### Table of density and mean nearest-neighbour distance for elemental crystals

For 10 elemental crystals, the density and mean nearest-neighbour distance were calculated with Tersoff in LAMMPS and are given below.

| crystal | density (g/cm³) | mean nearest-neighbour distance (Å) |
|---|---|---|
| Si (C2/m) | 2.2 | 2.340 |
| Si (P6_3/mmc) | 2.3 | 2.352 |
| Si (P4_32_12) | 2.4 | 2.380 |
| C (P4_32_12) | 3.5 | 1.583 |
| C (diamond) | 3.5 | 1.544 |
| C (P6_3/mmc) | 3.5 | 1.544 |
| C (R-3) | 3.6 | 1.558 |
| C (Ia-3) | 3.7 | 1.477 |
| Ge (C2/m) | 5.0 | 2.447 |
| Ge (diamond) | 5.3 | 2.449 |

The mean nearest-neighbour distance ranges from 1.477 Å for C (Ia-3) to 2.449 Å for Ge (diamond). No systematic dependence of the density on the mean nearest-neighbour distance is apparent.